Computed change in volume per atom and distance to the site's neighbours in a set of silicon-doped crystals

For 9 silicon-doped crystals, the change in volume per atom and distance to the site's neighbours were calculated with PET-MAD-S 1.6, using UPET 0.3.1. The results are given in the following table.

```
crystal      crystal structure                      defect  change in volume (%)  mean distance to neighbours (Å)
C                      diamond  Si-doped, cell of 54 atoms                 3.243                           1.7201
Zn2PBr                    P3m1  Si-doped, cell of 36 atoms                 0.810                           2.3320
Ga2AsP                   P-4m2  Si-doped, cell of 32 atoms                -0.171                           2.3592
AlGa3Sb2As2               P3m1  Si-doped, cell of 32 atoms                -1.891                           2.3978
Al3Ga4As7                   Cm  Si-doped, cell of 28 atoms                -0.409                           2.4029
HfTaB2                  P4/mmm  Si-doped, cell of 32 atoms                 2.191                           2.4843
PdIrGe                   P-62m  Si-doped, cell of 27 atoms                -0.635                           2.5222
Mo                         bcc  Si-doped, cell of 32 atoms                -1.127                           2.7193
Y2H2C                    P-3m1  Si-doped, cell of 30 atoms                 4.374                           2.7412
```

Of all entries, Si-doped Y2H2C has the largest distance to the site's neighbours (2.7412 Å) and Si-doped C the smallest (1.7201 Å). No clear connection between the change in volume per atom and the distance to the site's neighbours is apparent in these data.